Calculated effective hole mass, formation energy, minimum direct gap and density of crystals of space group R3m

Listed below are the calculated effective hole mass, formation energy, minimum direct gap and density of 7 crystals of space group R3m. All values come from PBEsol calculations carried out in VASP.

<table>
<tr><th>crystal</th><th>hole mass (mₑ)</th><th>formation energy (eV/atom)</th><th>minimum direct gap (eV)</th><th>density (g/cm³)</th></tr>
<tr><td>MgPb3Te2Se2</td><td>0.15</td><td>-0.5733</td><td>0.524</td><td>7.6</td></tr>
<tr><td>Al7Sb6As</td><td>0.19</td><td>-0.1400</td><td>0.403</td><td>4.2</td></tr>
<tr><td>MgZn3CdTe5</td><td>0.26</td><td>-0.4588</td><td>0.941</td><td>5.3</td></tr>
<tr><td>MgZn3Se4</td><td>0.27</td><td>-0.7912</td><td>1.375</td><td>4.8</td></tr>
<tr><td>GeSnN2</td><td>0.86</td><td>0.0309</td><td>1.443</td><td>5.5</td></tr>
<tr><td>CaZnO2</td><td>1.45</td><td>-2.0890</td><td>1.599</td><td>3.9</td></tr>
<tr><td>CaZr2PbO6</td><td>1.61</td><td>-2.9273</td><td>3.882</td><td>6.1</td></tr>
</table>

On the whole, a larger minimum direct gap goes together with a larger effective hole mass in this table. One exception concerns MgPb3Te2Se2 and Al7Sb6As. The minimum direct gap is larger for MgPb3Te2Se2 (0.524 eV) than for Al7Sb6As (0.403 eV), while the effective hole mass of MgPb3Te2Se2, at 0.15 mₑ, is smaller than that of Al7Sb6As, at 0.19 mₑ.